For 9 point defects in crystals that contain arsenic, distance to the site's neighbours and change in volume per atom were calculated with CP2K at the LDA level, and the results are collected below.

| crystal | crystal structure | defect | mean distance to neighbours (Å) | change in volume (%) |
|---|---|---|---|---|
| As2PN5 | Cm | 25% Ge | 1.79 | 0.79 |
| In5AsP2N2 | I-4m2 | 20% Sn | 2.49 | 1.42 |
| In3AsPN | P3m1 | 5.56% Sn | 2.50 | 0.55 |
| Al2GaAs2P | I-4m2 | 25% Se | 2.52 | 0.76 |
| AlAs | wurtzite | Se-doped, cell of 36 atoms | 2.52 | 0.15 |
| ZrAs | P6_3/mmc | 25% P | 2.55 | -2.54 |
| GaInSbAs | R3m | 25% Zn, +1.5% biaxial strain in the (0001) plane | 2.56 | 0.04 |
| In3As2N | P3m1 | 25% S | 2.59 | -0.34 |
| CdSn2As2 | R-3m | 14.3% Mg | 2.84 | -0.08 |

Looking across the table, change in volume per atom tends to fall as distance to the site's neighbours rises, although the trend is not strict. The trend does not hold for CdSn2As2 with 14.3% Mg and ZrAs with 25% P. Although CdSn2As2 with 14.3% Mg has the larger distance to the site's neighbours (2.84 Å against 2.55 Å), its change in volume per atom is larger: -0.08 % against -2.54 %.